This table holds calculated values, not measured ones: the mean nearest-neighbour distance, surface energy and electron affinity of 8 films that contain zinc, obtained with PBEsol in VASP 6.6.1.

```
crystal	crystal structure	film	mean nearest-neighbour distance (Å)	surface energy (J/m²)	electron affinity (eV)
Zn2AsI(11-20)	P3m1	4.2 Å	2.4146	0.22	3.07
Mg2ZnS3(11-20)	P-3m1	7.3 Å	2.3692	0.78	3.70
Zn3CdHgS5(11-20)	R3m	7.8 Å	2.3286	0.34	4.23
ZnS(10-10)	wurtzite	16.4 Å	2.2870	0.48	3.75
ZnSn2O5(001)	Cmcm	10.3 Å	1.9897	1.68	5.82
MgZnCdO3(11-20)	P3m1	5.0 Å	1.9317	1.01	4.10
Zn2Te3O8(001)	C2/c	17.3 Å	1.9218	0.41	2.59
MgZn3O4(010)	Amm2	7.8 Å	1.8878	2.80	5.88
```

Crystals with a higher surface energy mostly have a larger electron affinity as well. Mg2ZnS3(11-20) and Zn3CdHgS5(11-20) go against this: with 0.78 J/m² against 0.34 J/m², Mg2ZnS3(11-20) has the higher surface energy, while its electron affinity (3.70 eV) is smaller than that of Zn3CdHgS5(11-20) (4.23 eV). I find the largest electron affinity for MgZn3O4(010), 5.88 eV, and the smallest for Zn2Te3O8(001), 2.59 eV.